The table below lists the ionisation energy and effective hole mass of 9 sheets that contain germanium, all calculated with PBE in VASP 6.6.1.

```
crystal      ionisation energy (eV)  hole mass (mₑ)
Mg2GeSe6S                      6.07             0.6
GeI2                           5.96             0.9
GeO                            5.59             1.8
GaGeTe                         5.02             1.4
Ge6Pb2Se5S3                    4.78             0.3
Ge6Sn2Se5S3                    4.75             0.4
Ge4TeSe3                       4.41             0.2
Ge8Te5Se3                      4.32             0.2
GeTe                           4.26             0.1
```

The effective hole mass ranged from 0.1 mₑ for GeTe up to 1.8 mₑ for GeO. In most cases, a crystal with a higher ionisation energy also showed a larger effective hole mass. Against this tendency, the effective hole mass of Mg2GeSe6S (0.6 mₑ) was smaller than that of GeO (1.8 mₑ), even though Mg2GeSe6S had the higher ionisation energy (6.07 eV against 5.59 eV).